The table below gives the calculated surface energy, ionisation energy and mean nearest-neighbour distance of 9 films that contain oxygen, obtained with PBE in GPAW 26.7.0.

```
crystal	crystal structure	film	surface energy (J/m²)	ionisation energy (eV)	mean nearest-neighbour distance (Å)
Na2HgO2(100)	I4/mmm	5.2 Å	0.6	3.4	2.0684
CsNa2BO3(100)	Pmmn	11.7 Å	0.5	4.0	1.8757
AlCuO2(11-20)	P6_3/mmc	5.8 Å	1.2	4.8	1.8279
ZnO(001)	rock salt	10.8 Å	0.6	5.2	2.1497
Nb2O5(100)	C2/m	6.5 Å	0.6	5.8	1.8540
SiGeN2O(010)	Cm	4.5 Å	1.9	6.3	1.7025
Y2O3(0001)	P-3m1	11.8 Å	0.7	6.3	2.2788
SiO2(001)	rutile	4.0 Å	2.8	7.0	1.6746
YNbO4(001)	P2/c	8.0 Å	0.8	7.2	1.9377
```

The surface energy generally follows the ionisation energy: where one is higher, the other is usually higher. Not every pair fits. Nb2O5(100) has an ionisation energy of 5.8 eV and AlCuO2(11-20) one of 4.8 eV, yet the surface energy of Nb2O5(100) (0.6 J/m²) is lower than that of AlCuO2(11-20) (1.2 J/m²). The highest surface energy belongs to SiO2(001) (2.8 J/m²), the lowest surface energy to CsNa2BO3(100) (0.5 J/m²).